Density of states near the Fermi level and work function across films with (110) faces

GPAW calculations at the r2SCAN level gave the density of states near the Fermi level and work function of the 11 films with (110) faces listed here. Before these calculations, each structure was relaxed with PBE.

| crystal | crystal structure | film | DOS within 0.2 eV of the Fermi level (states/eV per atom) | work function (eV) |
|---|---|---|---|---|
| Al3Cu5Bi2(110) | – | 10 Å, Bi at the surface | 0.4 | 3.6 |
| HfN(110) | rock salt | 11.3 Å | 0.4 | 3.7 |
| Mo6C5(110) | C2/m | 13.3 Å | 0.6 | 3.9 |
| LiGa2Ru(110) | Heusler | 6.4 Å | 0.5 | 4.4 |
| W4Mo(110) | C2/m | 12.7 Å | 0.7 | 4.4 |
| Al3NiAg2(110) | P4/mmm | 6.3 Å | 0.3 | 4.6 |
| W2MoSi6(110) | C2/m | 8.5 Å | 0.3 | 4.6 |
| W(110) | bcc | 11.3 Å | 0.6 | 4.8 |
| V(110) | bcc | 12.7 Å | 1.6 | 4.8 |
| AlNi(110) | CsCl type | 10.2 Å | 0.5 | 4.9 |
| CuSnAs2(110) | I-42d | 8.2 Å | 0.4 | 4.9 |

Knowing the work function of a crystal in this table says little about its density of states near the Fermi level.